The minimum direct gaps in this table rest on calculations with optB88-vdW in VASP 6.6.1 and cover 9 crystals of three elements. Before these calculations, a relaxation with r2SCAN fixed the crystal structures. The formula gives the mean atomic mass directly. It is not an outcome of the calculations.

| crystal | structure | minimum direct gap (eV) | mean atomic mass (u) |
|---|---|---|---|
| ZrSiO4 | P321 | 4.418 | 30.6 |
| CaWO4 | I4_1/a | 4.070 | 48.0 |
| TiWO5 | Pmn2_1 | 1.802 | 44.5 |
| ZnSiP2 | I-42d | 1.387 | 38.9 |
| ZnGeP2 | I-42d | 1.331 | 50.0 |
| AlWO4 | C2/m | 1.169 | 45.8 |
| Ga2HgSe4 | I-4 | 0.903 | 93.7 |
| ZnSnP2 | I-42d | 0.754 | 61.5 |
| W3MoO12 | P4mm | 0.181 | 52.5 |

The minimum direct gap ranges from 0.181 eV for W3MoO12 to 4.418 eV for ZrSiO4. A higher mean atomic mass generally goes along with a smaller minimum direct gap in this table, although the trend is not strict. Compared with ZnSiP2, CaWO4 has a higher mean atomic mass (48.0 u against 38.9 u) and still a minimum direct gap that is larger (4.070 eV against 1.387 eV).